The table lists 12 films with (001) faces together with their work function, surface energy and mean nearest-neighbour distance. All values were calculated with PBE in VASP.

```
crystal         crystal structure    film  work function (eV)  surface energy (J/m²)  mean nearest-neighbour distance (Å)
Fe2Co3(001)                I4/mmm   7.1 Å                4.03                   2.37                                2.398
Fe(001)                       fcc   5.2 Å                4.74                   2.13                                2.460
Ni(001)                       fcc  14.1 Å                4.89                   2.21                                2.464
CaSi(001)                    Cmcm   5.8 Å                3.48                   0.90                                2.745
Sr(001)                       fcc  15.0 Å                2.48                   0.34                                4.228
HgSb4(001)                 P2_1/c   9.5 Å                4.46                   0.31                                2.888
In2Ni3Sb2(001)               C2/m   5.1 Å                4.27                   0.76                                2.540
Pd(001)                       fcc  11.6 Å                5.12                   1.52                                2.772
Ti3Al2Cu(001)                P2/m   6.8 Å                4.42                   1.79                                2.619
HfSi2(001)                   Cmcm   9.1 Å                4.33                   1.50                                2.535
Mg2Zn(001)                   C2/c   7.5 Å                3.86                   0.59                                2.930
AlAg(001)                I4_1/amd  12.5 Å                4.50                   0.96                                2.858
```

A tendency appears when we sort by the surface energy. As the surface energy becomes higher, the mean nearest-neighbour distance mostly becomes smaller. Pd(001) and In2Ni3Sb2(001) run against this tendency. Although Pd(001) has the higher surface energy (1.52 J/m², compared with 0.76 J/m² for In2Ni3Sb2(001)), its mean nearest-neighbour distance of 2.772 Å is larger than the 2.540 Å of In2Ni3Sb2(001). Next, compare Ti3Al2Cu(001) with HfSi2(001). This comparison also goes against the tendency. The surface energy is 1.79 J/m² for Ti3Al2Cu(001) and 1.50 J/m² for HfSi2(001), so the surface energy of Ti3Al2Cu(001) is higher. The mean nearest-neighbour distance is 2.619 Å for Ti3Al2Cu(001) and 2.535 Å for HfSi2(001). Thus the mean nearest-neighbour distance of Ti3Al2Cu(001) is larger than that of HfSi2(001). Look at the column for the surface energy. Its largest entry, 2.37 J/m², is that of Fe2Co3(001). Its smallest entry, 0.31 J/m², is that of HgSb4(001).